# Overview of minimum direct gaps in crystals that contain selenium

For this table we calculated the minimum direct gaps of 18 crystals that contain selenium, using PBEsol as implemented in Elk. We started from structures that had been relaxed with r2SCAN. No calculation was needed for the mean atomic mass, because it is set by the formula of each crystal.

```
crystal              mean atomic mass (u)  minimum direct gap (eV)
CdSe (zinc blende)                   95.7                    0.435
Pb2SeS (P-4m2)                      131.4                    0.883
Sr3Te2Se (P-6m2)                     99.5                    2.428
HgSe (P3_121)                       139.8                    1.006
K2SeBr6 (Fm-3m)                      70.7                    1.917
Cd4SeS3 (P3m1)                       78.1                    0.676
CdSe (wurtzite)                      95.7                    0.476
Al2GeSe (I-42d)                      51.4                    1.304
K2Sn2Se5 (C2/c)                      78.9                    1.109
GeSe2 (I-42d)                        76.9                    1.743
SrCa2Se3 (P-3m1)                     67.4                    2.802
Pb2TeSe (P4mm)                      155.2                    0.480
LiGa3As2Se2 (P-4m2)                  65.5                    0.685
InCuGeSe4 (I-4)                      81.0                    0.661
Ca2TeSe (P-6m2)                      71.7                    2.323
MgCdHgSe3 (P3m1)                     95.7                    0.177
ZrSeO (P4/nmm)                       62.1                    0.554
HfSe2 (I-42d)                       112.1                    2.126
```

At the upper end of the minimum direct gap range is SrCa2Se3, with 2.802 eV. At the lower end is MgCdHgSe3, with 0.177 eV. The mean atomic mass does not follow the minimum direct gap in any obvious pattern within this set. With a minimum direct gap of 0.476 eV for CdSe (wurtzite) and 0.480 eV for Pb2TeSe, the two are almost equal in minimum direct gap. Their mean atomic mass values, 95.7 u and 155.2 u, are not.